Band gap, volume per atom and density of crystals that contain aluminium

In the table below, 16 crystals that contain aluminium are listed together with their band gap, volume per atom and density, which were calculated with MS2 using GPAW. It should be noted that the mean atomic mass is taken from the formula rather than from the calculations.

```
crystal              mean atomic mass (u)  band gap (eV)  volume per atom (Å³)  density (g/cm³)
AlGaIn2As4 (P-42m)                     78           0.71                  25.4            5.115
AlSbP2 (P-4m2)                         53           0.00                  24.5            3.575
Al3InAs4 (P-43m)                       62           1.81                  24.1            4.268
AlInAsP (P3m1)                         62           1.26                  24.1            4.271
Al5GaAs6 (P31m)                        55           1.71                  23.0            3.941
AlInP2 (R3m)                           51           1.67                  22.9            3.687
Al3As2P (I-4m2)                        44           1.81                  22.1            3.277
AlGa3P4 (P-43m)                        45           1.98                  20.7            3.616
Zr3Al3NiCu2 (P-62m)                    60           0.00                  16.1            6.185
LiAl (Fd-3m)                           17           0.00                  15.8            1.780
AlCoAg (I4mm)                          65           0.00                  13.5            7.970
AlN (zinc blende)                      20           3.63                  10.5            3.244
GaAlN2 (P4/mmm)                        31           1.33                   9.0            5.776
Li3AlH6 (R-3)                           5           4.20                   8.5            1.050
AlGaB2N4 (Amm2)                        22           3.29                   8.3            4.350
AlBN2 (P-4m2)                          16           3.47                   8.1            3.392
```

A larger volume per atom tends to go with a higher mean atomic mass in this table. This does not hold for AlSbP2 and AlCoAg. The volume per atom of AlSbP2 is larger (24.5 Å³ against 13.5 Å³), but its mean atomic mass is lower (53 u against 65 u). AlInP2 and Zr3Al3NiCu2 constitute a further counterexample. The larger volume per atom is obtained for AlInP2, at 22.9 Å³ compared with 16.1 Å³ for Zr3Al3NiCu2. Nevertheless, the mean atomic mass of AlInP2 (51 u) is lower than the 60 u calculated for Zr3Al3NiCu2. For Zr3Al3NiCu2 and LiAl, the volume per atom is almost equal (16.1 Å³ and 15.8 Å³), while the mean atomic mass is clearly not (60 u and 17 u). Of the crystals listed, AlGaIn2As4 has the largest volume per atom, at 25.4 Å³, and AlBN2 the smallest, at 8.1 Å³. For the 4 crystals that contain nitrogen, the mean volume per atom is 9.0 Å³. For the remaining crystals it is 20.1 Å³. No statement on whether all of these crystals can be made follows from calculations of this kind, and some of them exist only on paper.